The 13 crystals that contain copper in the table are listed with their Poisson's ratio and transverse speed of sound. These were obtained from calculations with PET-OMat-S in UPET.

```
crystal              Poisson's ratio  transverse speed of sound (km/s)
In3CuAu2Sn6 (P-3m1)            0.376                               1.0
CuAuSn8 (C222)                 0.394                               1.2
Ba2CuWSe6 (I4/m)               0.379                               1.4
Ni4CuAgSn2 (P4/mmm)            0.404                               1.7
ZnCdCu2O4 (Cm)                 0.410                               1.9
ZrCu2PbSe4 (Pm)                0.319                               1.9
GaCu6Sb (Pmm2)                 0.347                               2.0
MnCrInCu (P4mm)                0.321                               2.2
In2Ni3Cu3 (Pmm2)               0.352                               2.2
Ca2CuGe (Amm2)                 0.292                               2.3
CoCu4 (C2/m)                   0.329                               2.6
CoNiCu2 (P4mm)                 0.316                               2.8
Li2CuGe (F-43m)                0.223                               3.0
```

- In most cases, a crystal whose transverse speed of sound is higher has a lower Poisson's ratio.
- Compare ZnCdCu2O4 with In3CuAu2Sn6: the transverse speed of sound is 1.9 km/s and 1.0 km/s, so ZnCdCu2O4 has the higher transverse speed of sound. The Poisson's ratio of ZnCdCu2O4 (0.410) is nevertheless higher than that of In3CuAu2Sn6 (0.376).
- The 3 crystals that contain tin have a mean transverse speed of sound of 1.3 km/s. The others have a mean of 2.2 km/s.
- Highest value of transverse speed of sound: Li2CuGe, 3.0 km/s. Lowest value: In3CuAu2Sn6, 1.0 km/s.